# Computed minimum direct gap and formation energy for crystals that contain tellurium

Using PBE in Quantum ESPRESSO, we calculated the minimum direct gap and formation energy of 9 crystals that contain tellurium, and the results are collected in the table below. The figure for mean atomic mass is no product of the calculations: the formula fixes it.

```
crystal         structure  minimum direct gap (eV)  formation energy (eV/atom)  mean atomic mass (u)
Ag6TeSBr2              C2                     0.42                      -0.172                  96.7
Tl2CdSnTe4          I-42m                     0.56                      -0.307                 143.8
CdPbTe2              P3m1                     1.26                      -0.321                 143.7
Zn3TeSeS             Imm2                     0.98                      -0.619                  72.5
Mg2Zn3Te3Se2          R3m                     0.68                      -0.739                  78.5
MgTe          zinc blende                     2.33                      -0.879                  76.0
Mg3TeS2              P3m1                     1.29                      -1.189                  44.1
KScTeS                R3m                     1.32                      -1.485                  60.9
Be4TeO7             F-43m                     1.19                      -2.112                  23.0
```

A higher formation energy tends to go with a higher mean atomic mass in this table. The comparison of Ag6TeSBr2 with Tl2CdSnTe4 goes against the trend. With -0.172 eV/atom to -0.307 eV/atom, Ag6TeSBr2 has the higher formation energy, but with 96.7 u to 143.8 u, its mean atomic mass is the lower of the two. Ag6TeSBr2 has the highest formation energy in the table, -0.172 eV/atom, and Be4TeO7 the lowest formation energy, -2.112 eV/atom.